For 18 crystals that contain gallium, the table gives the elastic constant C11, elastic constant C13, elastic constant C12 and Young's modulus, as calculated with PBE in VASP 6.6.1. Some of these crystals exist only on paper, and calculations of this kind do not show which of them can be made.

| crystal | structure | C11 (GPa) | C13 (GPa) | C12 (GPa) | Young's modulus (GPa) |
|---|---|---|---|---|---|
| LiGaAsI | R3m | 69.77 | 11.6 | 20.09 | 41.40 |
| Sc3GaN4 | P4/mmm | 398.04 | 123.5 | 61.79 | 338.62 |
| GaAlP2 | P3m1 | 150.44 | 35.5 | 51.53 | 119.87 |
| Al2GaIn2Sb5 | R3m | 74.27 | 22.0 | 30.39 | 56.86 |
| Sc4GaIn | P-6m2 | 121.45 | 30.6 | 66.10 | 97.14 |
| Al2GaSbAs2 | P3m1 | 105.02 | 28.1 | 34.80 | 84.27 |
| Al3GaS6 | R3 | 165.44 | 50.1 | 68.70 | 118.38 |
| GaAgO2 | P3m1 | 116.85 | 62.7 | 68.11 | 56.40 |
| Ba2TaGaO6 | P4/mmm | 296.58 | 89.7 | 95.00 | 228.75 |
| Ga5As2P3 | R3m | 139.34 | 31.1 | 39.19 | 114.41 |
| GaBiO3 | P6_3/mmc | 170.00 | 132.5 | 109.66 | 120.29 |
| GaAlAs2 | R3m | 124.82 | 29.9 | 37.69 | 99.64 |
| GaIn3O6 | R-3 | 257.91 | 63.9 | 112.63 | 155.03 |
| AlGa3Sb4 | P-4m2 | 86.65 | 31.7 | 17.42 | 69.73 |
| Ga2TlP3 | I-4m2 | 125.23 | 46.4 | 22.36 | 98.56 |
| GaInAs2 | P-4m2 | 98.65 | 39.3 | 21.46 | 77.44 |
| GaAlAs2 | P3m1 | 122.27 | 27.6 | 41.47 | 97.85 |
| GaIn3S6 | R3 | 116.87 | 44.8 | 68.10 | 61.04 |

Elastic constant C11 and Young's modulus mostly rise together: a higher elastic constant C11 usually means a higher Young's modulus. This does not hold for GaAgO2 and AlGa3Sb4. The elastic constant C11 of GaAgO2, 116.85 GPa, exceeds the 86.65 GPa of AlGa3Sb4, but the Young's modulus of GaAgO2 is lower: 56.40 GPa against 69.73 GPa. The highest Young's modulus belongs to Sc3GaN4, at 338.62 GPa. The lowest belongs to LiGaAsI, at 41.40 GPa.